We calculated the band gap, mean nearest-neighbour distance and density of 10 crystals of three elements with vdW-DF2 in SIESTA, and the table collects the results. The mean atomic mass needs no calculation beyond the formula itself.

```json
[
  {"crystal": "LiScF4", "structure": "R-3m", "band gap (eV)": 5.60, "mean nearest-neighbour distance (Å)": 2.14, "mean atomic mass (u)": 21.31, "density (g/cm³)": 3.0},
  {"crystal": "ScB3O6", "structure": "C2", "band gap (eV)": 3.94, "mean nearest-neighbour distance (Å)": 1.46, "mean atomic mass (u)": 17.34, "density (g/cm³)": 2.4},
  {"crystal": "Ti2GeO6", "structure": "C2", "band gap (eV)": 3.34, "mean nearest-neighbour distance (Å)": 1.82, "mean atomic mass (u)": 29.37, "density (g/cm³)": 2.8},
  {"crystal": "KTaO3", "structure": "cubic perovskite", "band gap (eV)": 1.98, "mean nearest-neighbour distance (Å)": 2.20, "mean atomic mass (u)": 53.61, "density (g/cm³)": 6.6},
  {"crystal": "TiPbCl6", "structure": "R3", "band gap (eV)": 1.87, "mean nearest-neighbour distance (Å)": 2.47, "mean atomic mass (u)": 58.47, "density (g/cm³)": 3.5},
  {"crystal": "Hf2CN", "structure": "R-3m", "band gap (eV)": 0.00, "mean nearest-neighbour distance (Å)": 2.33, "mean atomic mass (u)": 95.75, "density (g/cm³)": 12.4},
  {"crystal": "TiIrO4", "structure": "I-4m2", "band gap (eV)": 0.00, "mean nearest-neighbour distance (Å)": 2.01, "mean atomic mass (u)": 50.68, "density (g/cm³)": 6.5},
  {"crystal": "TiTaC2", "structure": "R-3m", "band gap (eV)": 0.00, "mean nearest-neighbour distance (Å)": 2.24, "mean atomic mass (u)": 63.21, "density (g/cm³)": 9.2},
  {"crystal": "ZrTaC2", "structure": "R-3m", "band gap (eV)": 0.00, "mean nearest-neighbour distance (Å)": 2.32, "mean atomic mass (u)": 74.05, "density (g/cm³)": 9.7},
  {"crystal": "HfTaC2", "structure": "R-3m", "band gap (eV)": 0.00, "mean nearest-neighbour distance (Å)": 2.31, "mean atomic mass (u)": 95.87, "density (g/cm³)": 12.8}
]
```

TiPbCl6 has the largest mean nearest-neighbour distance in the table, 2.47 Å, and ScB3O6 the smallest, 1.46 Å. Comparing any two crystals, the one with the larger mean nearest-neighbour distance usually has the higher mean atomic mass too.

The tendency does not hold for TiPbCl6 and HfTaC2. Although TiPbCl6 has the larger mean nearest-neighbour distance, 2.47 Å compared with 2.31 Å, its mean atomic mass of 58.47 u is lower than the 95.87 u of HfTaC2. Replacing one element by the next one down its group does not shift the mean nearest-neighbour distance the same way each time: TiTaC2 2.24 Å, ZrTaC2 2.32 Å, HfTaC2 2.31 Å.